What follows are calculated volume per atom, minimum direct gap and density for 8 crystals of space group C2/c. I did the calculations in the unnamed plane-wave code at the r2SCAN+D3(BJ)-ATM level. Unlike the other columns, the mean atomic mass needs no calculation. The formula determines it.

```
crystal,volume per atom (Å³),minimum direct gap (eV),mean atomic mass (u),density (g/cm³)
CF4,12.7,10.5,18,2.30
NaMgBO3,9.8,4.7,18,3.00
NaMgGaO3,11.4,3.1,28,4.00
YNbO4,12.2,4.3,41,5.57
Ta2S5,21.2,0.7,75,5.83
Ta2Se5,24.1,0.3,108,7.44
LaBiO4,14.7,1.5,69,7.73
Ta2O5,11.9,3.9,63,8.82
```

There is a loose tendency for crystals with a higher mean atomic mass to have a smaller minimum direct gap. YNbO4 and NaMgGaO3 don't fit the trend. Although YNbO4 has the higher mean atomic mass (41 u versus 28 u), its minimum direct gap is larger: 4.3 eV against 3.1 eV.